PBE calculations performed in VASP 6.6.1 provide the outward shift of the neighbours and maximum shift of a host atom of the 16 germanium vacancies in crystals that contain germanium collected here.

```
crystal     crystal structure                                                                                defect  mean outward shift of neighbours (Å)  max. shift of a host atom (Å)
Si6Ge7Sn                  R3m                                            Ge vacancy (site 7 of 7), cell of 41 atoms                                 -0.62                           2.06
Si3Ge2SnC2               P3m1                                            Ge vacancy (3-fold site), cell of 31 atoms                                 -0.58                           0.59
Si4Ge3Sn                   Pm  Ge vacancy (site 1 of 3), +0.75% biaxial strain in the (100) plane, cell of 31 atoms                                 -0.48                           2.03
Si4Ge3Sn3                 R3m                                  Ge vacancy (next to 1 Ge and 3 Sn), cell of 29 atoms                                 -0.42                           0.54
SiGe2Sn                  P3m1                                            Ge vacancy (site 6 of 6), cell of 35 atoms                                 -0.41                           0.46
SiGe3                    P3m1                                            Ge vacancy (site 2 of 6), cell of 31 atoms                                 -0.21                           0.42
TiReGe                  P-62m                                            Ge vacancy (6-fold site), cell of 26 atoms                                 -0.18                           0.23
Si3Ge3Sn                 Imm2                                            Ge vacancy (site 3 of 6), cell of 27 atoms                                 -0.17                           1.14
RuGe                    P2_13                                                          Ge vacancy, cell of 31 atoms                                 -0.05                           0.14
SiGe3Sn2N8                 C2                                            Ge vacancy (site 1 of 2), cell of 27 atoms                                  0.03                           0.29
MgGeSeS                   R3m                                                          Ge vacancy, cell of 27 atoms                                  0.07                           0.15
SiGeO4                   P2/c                                                          Ge vacancy, cell of 23 atoms                                  0.09                           0.17
Si3Ge2SnN8                 C2                                                          Ge vacancy, cell of 27 atoms                                  0.14                           0.37
GeSnO4                   Cmmm                                                          Ge vacancy, cell of 23 atoms                                  0.16                           0.26
ZrHfGe2O8                 I-4                                            Ge vacancy (site 1 of 2), cell of 23 atoms                                  0.18                           0.19
GeFe2O4                spinel                                                          Ge vacancy, cell of 27 atoms                                  0.25                           0.26
```

The largest maximum shift of a host atom in the table belongs to the Ge vacancy in Si6Ge7Sn (2.06 Å), the smallest maximum shift of a host atom to the Ge vacancy in RuGe (0.14 Å). A larger outward shift of the neighbours is, for most entries, accompanied by a smaller maximum shift of a host atom. One exception concerns the Ge vacancy in GeFe2O4 and the Ge vacancy in RuGe. The outward shift of the neighbours is larger for the Ge vacancy in GeFe2O4 (0.25 Å) than for the Ge vacancy in RuGe (-0.05 Å), whereas the maximum shift of a host atom is larger for the Ge vacancy in GeFe2O4 (0.26 Å) than for the Ge vacancy in RuGe (0.14 Å). Separating the 9 crystals that contain tin from the others gives mean maximum shifts of a host atom of 0.86 Å and 0.22 Å, respectively.